For 6 crystals that contain zinc, I calculated the density, band gap and mean nearest-neighbour distance with vdW-DF-cx as implemented in Quantum ESPRESSO. The results are collected in the following table.

```json
[
  {"crystal": "ZnSO4 (F-43m)", "density (g/cm³)": 2.2, "band gap (eV)": 4.28, "mean nearest-neighbour distance (Å)": 1.549},
  {"crystal": "ZnPtF6 (R-3)", "density (g/cm³)": 6.3, "band gap (eV)": 2.12, "mean nearest-neighbour distance (Å)": 1.966},
  {"crystal": "ZnS (P6_3mc)", "density (g/cm³)": 4.2, "band gap (eV)": 2.10, "mean nearest-neighbour distance (Å)": 2.321},
  {"crystal": "ZnSiN2 (R3m)", "density (g/cm³)": 4.8, "band gap (eV)": 0.71, "mean nearest-neighbour distance (Å)": 1.781},
  {"crystal": "HgZnTe2 (P3m1)", "density (g/cm³)": 6.9, "band gap (eV)": 0.00, "mean nearest-neighbour distance (Å)": 2.694},
  {"crystal": "ZnGeN2 (R3m)", "density (g/cm³)": 6.0, "band gap (eV)": 0.00, "mean nearest-neighbour distance (Å)": 1.877}
]
```

Looking at the mean nearest-neighbour distances and densities together, a larger mean nearest-neighbour distance is mostly accompanied by a higher density. The tendency does not hold for ZnS and ZnGeN2. The mean nearest-neighbour distance of ZnS is larger (2.321 Å, against 1.877 Å for ZnGeN2). Its density is lower (4.2 g/cm³, against 6.0 g/cm³). HgZnTe2 has the largest mean nearest-neighbour distance in the table, at 2.694 Å, while the smallest mean nearest-neighbour distance, 1.549 Å, belongs to ZnSO4.